Listed are 6 crystals with the zinc-blende structure with their band gaps, as calculated in VASP with r2SCANh. These calculations used structures relaxed previously with r2SCAN. The mean atomic mass came from the formula, not from the calculations.

<table>
<tr><th>crystal</th><th>mean atomic mass (u)</th><th>band gap (eV)</th></tr>
<tr><td>HgSe</td><td>139.8</td><td>0.00</td></tr>
<tr><td>InP</td><td>72.9</td><td>1.52</td></tr>
<tr><td>CdS</td><td>72.2</td><td>2.15</td></tr>
<tr><td>AlP</td><td>29.0</td><td>2.41</td></tr>
<tr><td>MgSe</td><td>51.6</td><td>3.86</td></tr>
<tr><td>CaSe</td><td>59.5</td><td>4.21</td></tr>
</table>

A tendency showed between band gap and mean atomic mass: as one rose, the other mostly fell. The comparison of CaSe with AlP ran the other way. With 4.21 eV against 2.41 eV, CaSe had the larger band gap, yet its mean atomic mass of 59.5 u was higher than the 29.0 u of AlP. The band gap ranged from 0.00 eV for HgSe to 4.21 eV for CaSe.